## Computed band gaps for crystals that contain chlorine

For 10 crystals that contain chlorine, the band gaps were calculated with PBEsol using PySCF 2.15.1, and the results are collected below. Lattice parameters and atomic positions were fixed at the values from a PBE relaxation. The mean atomic mass was obtained from the formula of each crystal, not calculated.

| crystal | structure | band gap (eV) | mean atomic mass (u) |
|---|---|---|---|
| NaLiCl2 | P4/mmm | 5.2 | 25.2 |
| CsPbCl3 | cubic perovskite | 2.0 | 89.3 |
| Cs2ZrCl6 | Fm-3m | 3.6 | 63.3 |
| La2Te2BrCl | Pmc2_1 | 0.6 | 108.1 |
| La2Te2BrCl | P2_1/c | 0.6 | 108.1 |
| CsInCl3 | Fm-3m | 1.5 | 70.8 |
| K5BrCl4 | R-3m | 4.3 | 41.7 |
| BaBrCl | P4/nmm | 4.3 | 84.2 |
| Cs2Cd2Br3Cl3 | P-6m2 | 3.0 | 83.7 |
| Cs2LiLaCl6 | Fm-3m | 4.9 | 62.4 |

Crystals with a higher mean atomic mass tend to have a smaller band gap. Exceptions exist. One is BaBrCl, whose mean atomic mass of 84.2 u is higher than the 70.8 u of CsInCl3, while its band gap of 4.3 eV is larger than the 1.5 eV of CsInCl3.